### Data brief: degrees of spin polarisation near the Fermi level of crystals of space group P4/mmm

The table lists the degrees of spin polarisation near the Fermi level of 6 crystals of space group P4/mmm, calculated with HISS in the unnamed plane-wave code. Before these calculations, the structures were relaxed with PBEsol. No calculation was needed for the mean atomic mass, which followed from the formula.

| crystal | degree of spin polarisation (%) | mean atomic mass (u) |
|---|---|---|
| MnAl | 52.3 | 41.0 |
| Sc2InCo | 13.1 | 65.9 |
| Sc2CoPb | 10.0 | 89.0 |
| Sc2CoSn | 3.6 | 66.9 |
| Sc2GaCo | 1.2 | 54.6 |
| Sc2AlCo | 0.4 | 44.0 |

Sorting by the degree of spin polarisation near the Fermi level did not bring the mean atomic mass into any clear order here.